We calculated the density of states near the Fermi level, degree of spin polarisation near the Fermi level and net spin moment per atom of 8 crystals of four elements. The method was OFR2, and the program was VASP. Structural relaxation was done separately, using r2SCAN. Unlike the other columns, the mean atomic mass is not computed. It is fixed by the composition.

| crystal | DOS within 0.2 eV of the Fermi level (states/eV per atom) | degree of spin polarisation (%) | mean atomic mass (u) | net moment per atom (μB) |
|---|---|---|---|---|
| Ca2LiRuO6 (I4/m) | 0.37 | 75.25 | 28 | 0.1 |
| SrYFe2O5 (P4/mmm) | 0.42 | 54.89 | 41 | 0.8 |
| BaYFe2O5 (P4/mmm) | 0.43 | 70.40 | 46 | 0.9 |
| Ba2TiRuO6 (P4/mmm) | 0.34 | 20.32 | 52 | 0.1 |
| CaYFe2O5 (P4/mmm) | 0.39 | 46.77 | 36 | 0.8 |
| TaFePb2O6 (P4/mmm) | 0.25 | 52.31 | 75 | 0.4 |
| TlFeAg2S4 (I-4) | 0.34 | 0.90 | 76 | 0.6 |
| TaRuPb2O6 (P4/mmm) | 0.25 | 69.85 | 79 | 0.1 |

There is a tendency for net spin moment per atom and density of states near the Fermi level to move in the same direction. Crystals with a larger net spin moment per atom mostly show a higher density of states near the Fermi level. TaFePb2O6 and Ca2LiRuO6 run against this trend. TaFePb2O6 has the larger net spin moment per atom (0.4 μB against 0.1 μB). Yet its density of states near the Fermi level is lower, at 0.25 states/eV per atom against 0.37 states/eV per atom. Splitting the table helps here. The 3 crystals that contain yttrium average 0.41 states/eV per atom in density of states near the Fermi level, and the rest average 0.31 states/eV per atom. In the series CaYFe2O5 0.39 states/eV per atom, SrYFe2O5 0.42 states/eV per atom, BaYFe2O5 0.43 states/eV per atom, one element moves down its group. The density of states near the Fermi level rises at each step.